# Calculation of Fermi velocity, density and volume per atom for crystals of space group I4mm

The table lists the Fermi velocity, density and volume per atom of 6 crystals of space group I4mm, as calculated at the r2SCAN level with the unnamed code.

```
crystal  mean Fermi velocity (×10⁵ m/s)  density (g/cm³)  volume per atom (Å³)
AlCoAg                             4.75            7.902                  13.6
AlCuAg                            11.45            7.670                  14.3
HfWSi                              4.48           12.960                  16.7
ZrTiCu                             3.53            6.517                  17.2
SnAs                              14.00            6.445                  24.9
SnSb                              13.16            6.569                  30.4
```

A tendency is observed for the density to be lower where the volume per atom is larger. A departure from this tendency is seen for HfWSi and AlCoAg. Although the volume per atom of HfWSi (16.7 Å³) is larger than that of AlCoAg (13.6 Å³), its density is higher, at 12.960 g/cm³ against 7.902 g/cm³. The mean atomic mass of HfWSi is 130 u, against 65 u for AlCoAg. Because density is the mean atomic mass divided by the volume per atom, this heavier mass makes HfWSi the denser crystal, even though its volume per atom is the larger.